The table lists the mean nearest-neighbour distance, formation energy and density of 14 crystals of space group Pm, calculated with r2SCAN in VASP 6.6.1.

```
crystal      mean nearest-neighbour distance (Å)  formation energy (eV/atom)  density (g/cm³)
Zr4GeBi7                                   3.025                      −0.347           10.176
In3Ge2BiTe8                                2.876                      −0.081            6.587
CsKGe2Br6                                  2.701                      −1.310            3.623
Ni2CuAg3Sn2                                2.669                       0.090            9.664
Al2RhRu                                    2.563                      −1.003            8.121
ZnCd3Se4                                   2.557                      −0.762            5.469
AlNiCu2Ag                                  2.552                       0.096            8.061
HfTiW2Si4                                  2.507                      −0.340            9.875
Si2Sn                                      2.443                       0.149            3.927
WMoSbAsP2                                  2.422                      −0.151            8.723
Hf2CN                                      2.260                      −1.654           13.268
Ta4NbCr3C4                                 2.061                      −0.326           11.425
Ge5Sn2C5                                   1.956                       0.703            5.782
Y2Al3B3N8                                  1.743                      −1.085            4.082
```

Zr4GeBi7 has the largest mean nearest-neighbour distance in the table, at 3.025 Å, and Y2Al3B3N8 the smallest, at 1.743 Å. The table shows no clear relation between the formation energy and the mean nearest-neighbour distance.